A comparison of shear modulus and minimum direct gap across crystals that contain indium

The shear modulus and minimum direct gap of 10 crystals that contain indium are given in the table below. None of these values is measured: each was calculated with r2SCAN+rVV10 in VASP. This type of calculation does not establish that every crystal listed can be made. Some of them exist only on paper.

```
crystal           shear modulus (GPa)  minimum direct gap (eV)
InAgO2 (R-3m)                   29.32                    1.492
Al2In2AsP3 (Pm)                 39.60                    1.374
Sc2AlInN4 (Cmmm)               151.35                    1.315
YAlIn2N4 (P2/m)                106.78                    1.234
InP (wurtzite)                  33.74                    1.135
InAlSb2 (P-4m2)                 26.62                    0.990
InGeTe3 (P-31m)                 15.45                    0.965
InBSbP (R3m)                    48.85                    0.827
In3AsP2 (P3m1)                  32.38                    0.648
Al2In2SbP3 (Pm)                 35.69                    0.415
```

In this table there is no clear relationship between the minimum direct gap and the shear modulus. Looking at the shear modulus, the two ends of the range are Sc2AlInN4 at 151.35 GPa and InGeTe3 at 15.45 GPa. The mean shear modulus is 72.01 GPa for the 5 crystals that contain aluminium and 31.95 GPa for all the others.